Computed values: longitudinal speed of sound, shear modulus, Poisson's ratio and mean nearest-neighbour distance of crystals that contain aluminium

Here are 9 crystals that contain aluminium. For each one the table gives the longitudinal speed of sound, shear modulus, Poisson's ratio and mean nearest-neighbour distance. These are calculated values, from SevenNet-0 runs in SevenNet 0.13.0. Calculations like these do not tell us whether every crystal here can be made. Some exist only on paper.

| crystal | longitudinal speed of sound (km/s) | shear modulus (GPa) | Poisson's ratio | mean nearest-neighbour distance (Å) |
|---|---|---|---|---|
| Al5In3O12 (P1) | 7.18 | 87.1 | 0.288 | 1.933 |
| BaLaAlO4 (I4mm) | 5.63 | 58.0 | 0.293 | 2.145 |
| AlIn4N5 (I4/mmm) | 6.14 | 78.2 | 0.308 | 2.229 |
| ScAlIn2O6 (R3) | 6.73 | 70.3 | 0.312 | 2.008 |
| Hf3AlC (Pm-3m) | 4.25 | 45.2 | 0.344 | 2.430 |
| AlFeNi6 (P4/mmm) | 5.69 | 57.6 | 0.360 | 2.493 |
| Al2PdRu (P4/mmm) | 5.55 | 49.5 | 0.370 | 2.603 |
| Al4Co (R-3m) | 5.91 | 22.1 | 0.397 | 2.612 |
| Al8NiCuIr2 (C222) | 4.28 | 12.1 | 0.443 | 2.538 |

Of all the crystals here, Al5In3O12 has the highest longitudinal speed of sound: 7.18 km/s. At the other end sits Hf3AlC, with 4.25 km/s. Here longitudinal speed of sound and shear modulus mostly rise together. A higher longitudinal speed of sound usually comes with a higher shear modulus.

Compare Al4Co and BaLaAlO4. Al4Co has the higher longitudinal speed of sound, 5.91 km/s against 5.63 km/s. But its shear modulus, 22.1 GPa, is lower than the 58.0 GPa of BaLaAlO4. Hf3AlC and Al8NiCuIr2 have almost the same longitudinal speed of sound: 4.25 km/s and 4.28 km/s. Their shear modulus differs clearly, 45.2 GPa against 12.1 GPa. The mean longitudinal speed of sound is 6.68 km/s for the 3 crystals that contain indium, and 5.22 km/s for the rest.